Computed volume per atom and minimum direct gap for crystals of space group Cmmm

With optB88-vdW in CP2K 2026.2, the volume per atom and minimum direct gap were calculated for 10 crystals of space group Cmmm. The table collects the results.

```
crystal	volume per atom (Å³)	minimum direct gap (eV)
TaSbCl8	27.29	1.38
NbSbF8	14.40	2.42
SiGeO4	8.88	2.60
NbSbCl8	27.15	1.11
ZrHf3O8	10.78	3.53
AuAsF4	16.75	0.98
HfSnO4	12.61	2.13
AuSbF4	18.61	0.47
HfSiO4	10.19	1.95
AuBiF4	19.24	0.36
```

As a tendency, minimum direct gap drops as volume per atom grows. Entries with a larger volume per atom generally show a smaller minimum direct gap. For TaSbCl8 and AuSbF4 the tendency is reversed: volume per atom 27.29 Å³ against 18.61 Å³, minimum direct gap 1.38 eV against 0.47 eV, so TaSbCl8 has the larger volume per atom but the larger minimum direct gap.